The following 11 crystals of three elements were calculated with MACE-MPA-0. The program was MACE 0.3.16. The table shows their volume per atom and density.

| crystal | structure | volume per atom (Å³) | density (g/cm³) |
|---|---|---|---|
| Mg3ZnO4 | R3m | 9.87 | 4.3 |
| ZnSnN2 | R-3m | 11.67 | 7.5 |
| LuCo4B | P6/mmm | 12.10 | 9.6 |
| Co3Rh2Ru | P3m1 | 12.74 | 10.5 |
| Cu4AgPt | Pm | 13.66 | 11.3 |
| LaFe3Si2 | P6/mmm | 15.04 | 6.7 |
| CeIr3B | Pm-3m | 15.52 | 15.6 |
| GdCuAs2 | P4/nmm | 19.36 | 7.9 |
| CdCoSe2 | Cm | 24.37 | 5.6 |
| Al2SbAs | P-4m2 | 26.35 | 3.9 |
| ZnPb5Te6 | C2/m | 33.43 | 7.7 |

For these crystals, the volume per atom and the density appear to be unrelated. In what follows, density is the mean atomic mass over the volume per atom. The units are u and Å³. The conversion factor to g/cm³ is 1.6605. Of all entries, ZnPb5Te6 has the largest volume per atom (33.43 Å³). At the other end stands Mg3ZnO4, with 9.87 Å³.